### Films that contain tantalum: density of states near the Fermi level and work function

For 16 films that contain tantalum, the density of states near the Fermi level and work function were calculated with WC, using SIESTA. The results are given in the following table. Before these calculations, the structures were relaxed with PBEsol, which is not the method used here.

```
crystal         crystal structure    film  DOS within 0.2 eV of the Fermi level (states/eV per atom)  work function (eV)
TaWN2(100)                 Pmn2_1   7.6 Å                                                       0.40                3.61
ScTaGe4(110)                 F222   6.6 Å                                                       0.44                4.46
ZrTa2C3(10-10)              P-3m1   8.3 Å                                                       0.34                4.13
TaNbC2(11-20)                R-3m   7.9 Å                                                       0.48                3.79
TaVC(11-20)                  P3m1   6.0 Å                                                       0.96                3.23
TaN(11-20)                WC type   4.4 Å                                                       0.98                3.80
TaW2(001)                    Fmmm  13.5 Å                                                       0.59                4.59
TaVH(010)                      Cm   8.0 Å                                                       0.82                3.23
TaCo3(111)             Cu3Au type   8.3 Å                                                       1.58                4.68
CsTaTe3(10-10)           P6_3/mmc   6.9 Å                                                       0.39                3.66
TaW2Mo(001)                  C2/c   9.0 Å                                                       0.67                4.46
TaNiSi(110)          half-Heusler   6.0 Å                                                       0.61                4.50
HfTa2C3(10-10)              P-3m1   8.3 Å                                                       0.35                4.25
TaMo3N4(10-10)              P-3m1   7.4 Å                                                       0.56                4.42
Ta2RuW(110)                P4/mmm  11.2 Å                                                       0.75                4.46
TaNbN2(10-10)               P-3m1  10.0 Å                                                       0.41                4.02
```

A plot of the work function against the density of states near the Fermi level for these crystals would show no clear trend. Among these crystals the density of states near the Fermi level is highest for TaCo3(111) (1.58 states/eV per atom) and lowest for ZrTa2C3(10-10) (0.34 states/eV per atom).